# Computed values: formation energy and lattice parameter a of crystals of space group Im-3m that contain vanadium

Here we look at 7 crystals of space group Im-3m that contain vanadium. For each one, the table gives the formation energy and lattice parameter a as calculated with PBE using VASP.

| crystal | formation energy (eV/atom) | a (Å) |
|---|---|---|
| Dy4V6Os7 | 0.04 | 8.413 |
| Ho3Mg2V6 | 0.32 | 9.498 |
| Y4VGa12 | -0.52 | 8.660 |
| V4Co7Ge6 | -0.21 | 7.573 |
| Y6V4Rh13 | -0.55 | 9.370 |
| V4Ir7Si6 | -0.53 | 7.871 |
| V4Ir7Ge6 | -0.25 | 8.047 |

A quick scan shows that the lattice parameter a ranges from 7.573 Å for V4Co7Ge6 up to 9.498 Å for Ho3Mg2V6. It is worth checking whether lattice parameter a and formation energy are related. For these crystals, no clear link can be seen.